Point defects in crystals that contain oxygen: maximum atomic spin moment and gap between filled and empty levels

Below are the calculated maximum atomic spin moment and gap between filled and empty levels of 18 point defects in crystals that contain oxygen. The calculations used PBEsol as implemented in SIESTA. The calculations start from structures that had previously been relaxed with PBE.

\begin{tabular}{lrrrr}
\hline
crystal & crystal structure & defect & max. spin moment of an atom (μB) & gap between filled and empty levels (eV) \\
\hline
CaGa4O7 & C2/c & Ga vacancy (site 1 of 2), cell of 23 atoms & 0.78 & 0.153 \\
Zn5CdO6 & P3m1 & Cu-doped, cell of 36 atoms & 0.55 & 0.000 \\
YTaO4 & C2/c & Ta vacancy, cell of 23 atoms & 1.19 & 0.123 \\
K6Si2O7 & P2\_1/c & K vacancy (site 1 of 3), cell of 29 atoms & 0.12 & 0.000 \\
Sr2Hf7O16 & R-3 & Nb-doped, cell of 25 atoms & 0.64 & 0.158 \\
ZnAlInO4 & R3m & Al vacancy, cell of 48 atoms & 0.42 & 0.000 \\
HfTi2GeO8 & P2/m & N-doped, cell of 24 atoms & 0.69 & 0.389 \\
TaNbO5 & Pmc2\_1 & 10\% N & 0.73 & 0.273 \\
LiCdPO4 & C2 & Ag-doped, +1.6\% biaxial strain in the (110) plane, cell of 35 atoms & 0.36 & 0.333 \\
Ta2O5 & C2/m & Ta vacancy, cell of 27 atoms & 1.38 & 0.224 \\
BaHf2PbO6 & Pmm2 & Hf vacancy, cell of 29 atoms & 0.50 & 0.000 \\
HfGeO4 & I4\_1/a & Ge vacancy, cell of 23 atoms & 0.71 & 0.247 \\
SrWO4 & I4\_1/a & W vacancy, cell of 23 atoms & 1.53 & 1.469 \\
MgCdSn2O6 & R3 & Cu-doped, cell of 40 atoms & 0.59 & 0.000 \\
Mg2Zn3O5 & C2/m & N-doped, cell of 30 atoms & 0.33 & 0.000 \\
HfSiGe2Sn4O16 & Fmmm & Sn vacancy (site 2 of 2), cell of 23 atoms & 0.48 & 0.000 \\
SnSiO4 & C222\_1 & P-doped, cell of 24 atoms & 0.77 & 1.153 \\
ZrHf2MoO8 & Amm2 & O vacancy (site 2 of 6), cell of 23 atoms & 1.68 & 0.763 \\
\hline
\end{tabular}

- Crystals with a larger gap between filled and empty levels tend to have a larger maximum atomic spin moment as well, though not in every case.
- The comparison of Ag-doped LiCdPO4 with the Ta vacancy in YTaO4 runs against the tendency: the gap between filled and empty levels of Ag-doped LiCdPO4 is larger (0.333 eV against 0.123 eV), whereas its maximum atomic spin moment is smaller (0.36 μB against 1.19 μB).
- Here, too, the tendency does not hold. For N-doped HfTi2GeO8, the gap between filled and empty levels is larger than for the Ga vacancy in CaGa4O7 (0.389 eV and 0.153 eV), whereas the maximum atomic spin moment is smaller (0.69 μB and 0.78 μB).